# Comparing crystals of space group R-3m by volume per atom, band gap and density

Below you will find 7 crystals of space group R-3m. Their volume per atom, band gap and density were calculated with revPBE+D3, and SIESTA was the program used. Keep in mind that the mean atomic mass needs no calculation of this kind, since the formula already fixes it.

```
crystal  mean atomic mass (u)  volume per atom (Å³)  band gap (eV)  density (g/cm³)
GaAlN2                     31                   8.9          2.321             5.79
MgCl2                      32                  22.5          5.605             2.34
NaInO2                     42                  13.1          1.984             5.39
MgBr2                      61                  26.9          4.609             3.78
Sb2S3                      68                  24.7          0.253             4.56
MgI2                       93                  34.8          3.408             4.42
RbLuSe2                   105                  30.1          2.106             5.77
```

One trend stands out: when the mean atomic mass is higher, the volume per atom is in most cases larger too. Looking closely, NaInO2 and MgCl2 do not fit the pattern. The mean atomic mass is 42 u for NaInO2 and 32 u for MgCl2, while the volume per atom is 13.1 Å³ for NaInO2 and 22.5 Å³ for MgCl2, so the volume per atom of NaInO2 is smaller.